## Crystals of space group R3m that contain palladium: calculated density and volume per atom

Calculations with r2SCAN in VASP yielded the density and volume per atom of 9 crystals of space group R3m that contain palladium, which are listed below. The mean atomic mass listed in the table follows from the composition and requires no calculation.

```
crystal        mean atomic mass (u)  density (g/cm³)  volume per atom (Å³)
Ti4PdPt3SiSn3                   106            9.233                18.994
InAg2AuPd                       127           11.751                17.917
Co2PdRu2Si10                     47            5.575                14.045
In2Au2PdSb                      142           10.400                22.666
Fe2Co2Pd                         67            9.033                12.352
Ti4PdPt3Si3Sn                    91            8.573                17.531
FeNi2Pd                          70            9.500                12.220
Ag3Pd3Sn2                       110           10.599                17.239
Ni2PdRu2Si10                     47            5.469                14.306
```

For most of the crystals, a higher density goes together with a higher mean atomic mass. One departure from the trend involves InAg2AuPd and In2Au2PdSb: InAg2AuPd has the higher density of the two (11.751 g/cm³ versus 10.400 g/cm³) but the lower mean atomic mass (127 u versus 142 u). The lower density of In2Au2PdSb relative to InAg2AuPd, despite its heavier atoms, follows from its larger volume per atom: 22.666 Å³ for In2Au2PdSb and 17.917 Å³ for InAg2AuPd. Density being the ratio of mean atomic mass to volume per atom, no further explanation is needed. Calculations of this kind do not establish whether all of these crystals can be made, and some of them exist only on paper.